**Table of minimum optical phonon frequency, maximum zone-centre phonon frequency without LO shift and formation energy for crystals of space group I4mm**

The values in the table are computed ones: the minimum optical phonon frequency, maximum zone-centre phonon frequency without LO shift and formation energy of 9 crystals of space group I4mm, from SevenNet-0 runs in SevenNet.

```
crystal    min. optical phonon at Γ (cm⁻¹)  max. phonon at Γ, no LO shift (cm⁻¹)  formation energy (eV/atom)
GaInBN3                             -768.2                                1141.7                        0.32
SnPbSO2                             -138.2                                 510.1                       -0.86
TiSnPb2O6                            -70.4                                 746.9                       -1.87
SnPbSeO2                             -68.5                                 480.7                       -0.92
Sr2ScS3F                             -51.0                                 325.7                       -2.29
SnPbTeO2                             -44.5                                 455.7                       -0.94
CuRh2Mo2                              67.1                                 236.2                       -0.13
BaSrIrO4                              70.6                                 509.1                       -1.93
ErMn2AlAs                             91.1                                 339.8                       -0.49
```

Most crystals with a higher minimum optical phonon frequency show a lower maximum zone-centre phonon frequency without LO shift, but this holds as a tendency rather than a rule. An example that breaks the trend is BaSrIrO4, which has a higher minimum optical phonon frequency than Sr2ScS3F (70.6 cm⁻¹ and -51.0 cm⁻¹) but a maximum zone-centre phonon frequency without LO shift that is higher (509.1 cm⁻¹ and 325.7 cm⁻¹). Likewise, ErMn2AlAs has a higher minimum optical phonon frequency than CuRh2Mo2 (91.1 cm⁻¹ and 67.1 cm⁻¹), whereas its maximum zone-centre phonon frequency without LO shift, 339.8 cm⁻¹, is higher than the 236.2 cm⁻¹ of CuRh2Mo2. In the phonon table, a negative frequency stands for an imaginary one. Where one appears, the structure is not stable in this form.